Table of mean nearest-neighbour distance and density for crystals that contain oxygen

This table reports the mean nearest-neighbour distance and density of 12 crystals that contain oxygen, calculated with PBEsol+D3 using SIESTA 5.4.2.

\begin{tabular}{lrr}
\hline
crystal & mean nearest-neighbour distance (Å) & density (g/cm³) \\
\hline
ZnCd5O6 (P-3m1) & 2.293 & 8.160 \\
Ba2Zn3As2O2 (I4/mmm) & 2.423 & 6.618 \\
CdO (zinc blende) & 2.192 & 6.572 \\
Zn2In2O5 (P6\_3/mmc) & 2.015 & 6.291 \\
In2Ge2O7 (C2/m) & 1.840 & 5.617 \\
MgZn2CdO4 (P1) & 1.973 & 5.189 \\
KAgSiO3 (C2/c) & 1.896 & 4.557 \\
MgZnO2 (P-6m2) & 2.008 & 4.540 \\
La2B4BrClO8 (P1) & 1.672 & 4.424 \\
Al2O3 (R-3c) & 1.858 & 3.966 \\
MgO (rock salt) & 2.106 & 3.583 \\
Si2N2O (Cmc2\_1) & 1.677 & 2.850 \\
\hline
\end{tabular}

At the upper end of the range of density lies ZnCd5O6 with 8.160 g/cm³, and at the lower end Si2N2O with 2.850 g/cm³. There is a general tendency for the density to be higher where the mean nearest-neighbour distance is larger. This does not hold for MgO compared with In2Ge2O7. With a larger mean nearest-neighbour distance, 2.106 Å versus 1.840 Å, MgO nonetheless has a lower density, 3.583 g/cm³ versus 5.617 g/cm³. A mean density of 6.640 g/cm³ is found for the 3 entries that contain cadmium, while the remaining entries give 4.716 g/cm³.